For 9 crystals that contain indium, formation energy, effective electron mass and volume per atom were calculated with PBE+D3 in CP2K. The table sums up what came out.

| crystal | formation energy (eV/atom) | electron mass (mₑ) | volume per atom (Å³) |
|---|---|---|---|
| Al2GaInO6 (R3) | -2.340 | 0.30 | 9.9 |
| AlGa2InO6 (R3) | -2.056 | 0.24 | 10.4 |
| AlInO3 (R3c) | -2.261 | 0.28 | 10.4 |
| AlGaIn2O6 (R3) | -1.971 | 0.21 | 11.2 |
| AlGa4InAs6 (C222) | -0.342 | 0.02 | 24.2 |
| Zn4In2CuAgSe8 (Amm2) | -0.592 | 0.04 | 24.5 |
| NaInCl4 (C2/m) | -1.502 | 0.53 | 26.0 |
| InAuCl4 (C2/m) | -0.762 | 0.49 | 26.6 |
| Al3InSb2As2 (Pmm2) | -0.259 | 0.07 | 27.8 |

In most cases a larger volume per atom goes along with a higher formation energy. The trend breaks for NaInCl4 and AlGa4InAs6. With 26.0 Å³ against 24.2 Å³, the volume per atom of NaInCl4 is larger, while its formation energy of -1.502 eV/atom is lower than the -0.342 eV/atom of AlGa4InAs6. The largest volume per atom in the table belongs to Al3InSb2As2, at 27.8 Å³, and the smallest to Al2GaInO6, at 9.9 Å³.